The table covers 16 crystals of two elements. Their band gaps were obtained from calculations with G0W0@HSE06 in VASP 6.6.1. The crystal structures had been relaxed beforehand with r2SCAN. Mean atomic masses are taken from the chemical formula, not calculated.

| crystal | structure | band gap (eV) | mean atomic mass (u) |
|---|---|---|---|
| CrSi2 | P6_222 | 0.779 | 36.06 |
| SiGe | P-6m2 | 1.100 | 50.36 |
| WSi2 | P6_222 | 0.215 | 80.00 |
| BP | R-3m | 1.710 | 20.89 |
| BP | zinc blende | 2.256 | 20.89 |
| MgTe | NiAs type | 1.915 | 75.95 |
| Si3Ge | R3m | 1.277 | 39.22 |
| SiS2 | I-42d | 4.858 | 30.74 |
| SrO | rock salt | 5.644 | 51.81 |
| CaO | rock salt | 6.634 | 28.04 |
| PbCl2 | Pnma | 5.683 | 92.70 |
| SiGe | P6_3mc | 1.278 | 50.36 |
| SiC | P4_2/mnm | 3.232 | 20.05 |
| SiGe | P-3m1 | 0.939 | 50.36 |
| SiGe | Pmma | 1.082 | 50.36 |
| BP | wurtzite | 1.984 | 20.89 |

- CaO marks the upper end of the band gap range with 6.634 eV, and WSi2 the lower end with 0.215 eV.
- Sorting by band gap leaves the mean atomic mass without a recognizable pattern.
- SrO and PbCl2 are close in band gap, at 5.644 eV and 5.683 eV, yet their mean atomic mass differs markedly, 51.81 u for SrO and 92.70 u for PbCl2.
- The mean band gap is 1.640 eV for the 9 crystals that contain silicon and 3.689 eV for all others.